Using VASP with PBEsol, we obtained the maximum atomic spin moment, mean nearest-neighbour distance and formation energy of 9 crystals of space group I-4m2, listed below.

| crystal | max. spin moment of an atom (μB) | mean nearest-neighbour distance (Å) | formation energy (eV/atom) |
|---|---|---|---|
| SmFeNiSn2 | 5.44 | 2.6818 | -0.29 |
| MnPdSb | 3.92 | 2.6577 | -0.16 |
| Ni2PdPt | 0.74 | 2.5985 | -0.02 |
| AlCoCuAg | 0.94 | 2.5873 | 0.02 |
| Fe2CoNi | 2.53 | 2.4512 | 0.02 |
| ZrCoNiSi2 | 0.35 | 2.3649 | -0.87 |
| EuLuV2Se8 | 6.35 | 2.3568 | -0.88 |
| Li2FeNiO4 | 2.76 | 1.9148 | -1.50 |
| LaGdAs2O8 | 6.79 | 1.8237 | -2.44 |

Among these crystals, SmFeNiSn2 has the largest mean nearest-neighbour distance (2.6818 Å) and LaGdAs2O8 the smallest (1.8237 Å). The formation energy and the mean nearest-neighbour distance broadly rise together: where the formation energy is higher, the mean nearest-neighbour distance is mostly larger. An exception appears for Fe2CoNi and SmFeNiSn2, where Fe2CoNi has the higher formation energy (0.02 eV/atom against -0.29 eV/atom) but a smaller mean nearest-neighbour distance (2.4512 Å against 2.6818 Å).